### Electron affinity, surface energy and minimum direct gap for films that contain calcium

The table lists 7 films that contain calcium with their electron affinity, surface energy and minimum direct gap. All values were calculated with r2SCAN in VASP.

<table>
<tr><th>crystal</th><th>crystal structure</th><th>film</th><th>electron affinity (eV)</th><th>surface energy (J/m²)</th><th>minimum direct gap (eV)</th></tr>
<tr><td>CaSb2O6(11-20)</td><td>P-31m</td><td>10.6 Å</td><td>5.05</td><td>1.522</td><td>2.4</td></tr>
<tr><td>CaAs(10-10)</td><td>P-62m</td><td>4.5 Å</td><td>2.46</td><td>0.928</td><td>0.4</td></tr>
<tr><td>Ba2CaMoO6(110)</td><td>Fm-3m</td><td>11.8 Å</td><td>2.74</td><td>1.003</td><td>2.5</td></tr>
<tr><td>Ca4P2O(100)</td><td>I4/mmm</td><td>11.3 Å</td><td>2.52</td><td>1.020</td><td>0.4</td></tr>
<tr><td>CaSe(001)</td><td>rock salt</td><td>14.7 Å</td><td>2.36</td><td>0.447</td><td>2.6</td></tr>
<tr><td>SrCaCu2P2(11-20)</td><td>P-3m1</td><td>4.0 Å</td><td>2.42</td><td>1.041</td><td>1.2</td></tr>
<tr><td>Ca2Si(111)</td><td>antifluorite</td><td>4.1 Å</td><td>1.92</td><td>0.537</td><td>1.3</td></tr>
</table>

Crystals with a larger electron affinity mostly have a higher surface energy as well. This is a tendency, and exceptions occur. Against the trend, the surface energy of Ba2CaMoO6(110) is lower than that of SrCaCu2P2(11-20), at 1.003 J/m² against 1.041 J/m². This holds although the electron affinity of Ba2CaMoO6(110) is larger, at 2.74 eV against 2.42 eV.